This table holds mean nearest-neighbour distance and surface energy of 8 films with (001) faces that contain carbon, each computed with PBEsol using VASP 6.6.1.

| crystal | crystal structure | film | mean nearest-neighbour distance (Å) | surface energy (J/m²) |
|---|---|---|---|---|
| Ti7C2N5(001) | C2/m | 13.2 Å | 2.03 | 2.5 |
| Ta2NbC3(001) | Cmcm | 4.4 Å | 2.14 | 1.9 |
| Hf3C2N(001) | I4/mmm | 20.6 Å | 2.24 | 2.0 |
| ZrHf2C3(001) | Immm | 9.8 Å | 2.22 | 3.9 |
| Sr2AuC(001) | Cmcm | 5.0 Å | 2.69 | 0.6 |
| NaCO2(001) | P2_1/c | 15.6 Å | 1.53 | 1.8 |
| SrCO3(001) | Pnma | 8.4 Å | 1.53 | 0.6 |
| Hf2TiC3(001) | Immm | 19.1 Å | 2.20 | 3.8 |

A similar mean nearest-neighbour distance does not ensure a similar surface energy: Hf3C2N(001) and Hf2TiC3(001) have 2.24 Å and 2.20 Å, yet 2.0 J/m² and 3.8 J/m². No clear link between the mean nearest-neighbour distance and the surface energy is visible here. Mean surface energy: 3.2 J/m² for the 3 crystals that contain hafnium, 1.5 J/m² for the rest.